**Crystals of space group R-3m, calculated mean nearest-neighbour distance, density of states near the Fermi level and density**

We calculated the mean nearest-neighbour distance, density of states near the Fermi level and density of 12 crystals of space group R-3m with PBEsol, using VASP. The results are collected in the table. The mean atomic mass in the table was taken from the formula, not calculated.

| crystal | mean atomic mass (u) | mean nearest-neighbour distance (Å) | DOS within 0.2 eV of the Fermi level (states/eV per atom) | density (g/cm³) |
|---|---|---|---|---|
| CrW4 | 157 | 2.674 | 0.55 | 17.5 |
| LuYAg6 | 114 | 2.888 | 0.55 | 9.9 |
| Hf2NO | 97 | 2.224 | 0.39 | 14.1 |
| Ta4MoC5 | 88 | 2.207 | 0.36 | 13.5 |
| HfNbSi2 | 82 | 2.578 | 0.55 | 7.8 |
| NiHgO2 | 73 | 2.137 | 0.50 | 9.9 |
| Zr2Ti3 | 65 | 2.763 | 1.86 | 5.8 |
| CoNi2Cu2 | 61 | 2.449 | 0.97 | 9.4 |
| Zr5C2N3 | 52 | 2.285 | 0.24 | 7.1 |
| Al2CoCu3 | 51 | 2.356 | 0.78 | 5.9 |
| InFe2O4 | 42 | 1.998 | 0.53 | 5.8 |
| Ti5CN4 | 31 | 2.106 | 0.38 | 5.4 |

- CrW4 came out with the highest density, 17.5 g/cm³, while Ti5CN4 had the lowest density, 5.4 g/cm³.
- On the whole, the density tended to be higher where the mean atomic mass was higher.
- Comparing Zr2Ti3 with Zr5C2N3 gave an exception. Zr2Ti3 had a higher mean atomic mass, 65 u against 52 u, and still a density that was lower, 5.8 g/cm³ against 7.1 g/cm³.
- Although the atoms of Zr2Ti3 were heavier, it was the less dense of the two, because they took up more room: 18.6 Å³ per atom against 12.2 Å³ for Zr5C2N3.